Calculations with r2SCAN in the unnamed code supplied the distance to the site's neighbours and substitution energy shown for the 9 point defects in crystals that contain zinc in this table.

```
crystal      crystal structure                      defect  mean distance to neighbours (Å)  substitution energy (eV)
ZnSnAs2                  I-42d  Se-doped, cell of 32 atoms                            2.645                      0.20
ZnCuAgSnSe4                I-4  Bi-doped, cell of 32 atoms                            2.764                      0.95
ZnCdSi2P4                  I-4  Au-doped, cell of 40 atoms                            2.427                      1.03
ZnCdSi2As4                 I-4  Ag-doped, cell of 40 atoms                            2.541                      1.27
Sc3Zn2InO8                  Cm  Ti-doped, cell of 28 atoms                            1.919                      1.60
Cu2ZnSnSe4                 I-4  Pt-doped, cell of 40 atoms                            2.450                      1.74
MgZnSn2O6                   R3  Sb-doped, cell of 40 atoms                            2.043                      2.19
ZnGa2O4                 spinel  Bi-doped, cell of 28 atoms                            2.201                      4.80
ZnSiO3                    Imm2   P-doped, cell of 50 atoms                            2.214                      6.25
```

There is a broad tendency for the distance to the site's neighbours to move opposite to the substitution energy, so that a higher substitution energy mostly comes with a smaller distance to the site's neighbours. Among the crystals that break the pattern are P-doped ZnSiO3 and Ti-doped Sc3Zn2InO8, where a higher substitution energy for P-doped ZnSiO3 (6.25 eV against 1.60 eV) goes with a larger distance to the site's neighbours (2.214 Å against 1.919 Å).

The 4 crystals that contain oxygen have a mean distance to the site's neighbours of 2.094 Å, while the remaining ones average 2.565 Å. The distance to the site's neighbours ranges from 1.919 Å for Ti-doped Sc3Zn2InO8 to 2.764 Å for Bi-doped ZnCuAgSnSe4.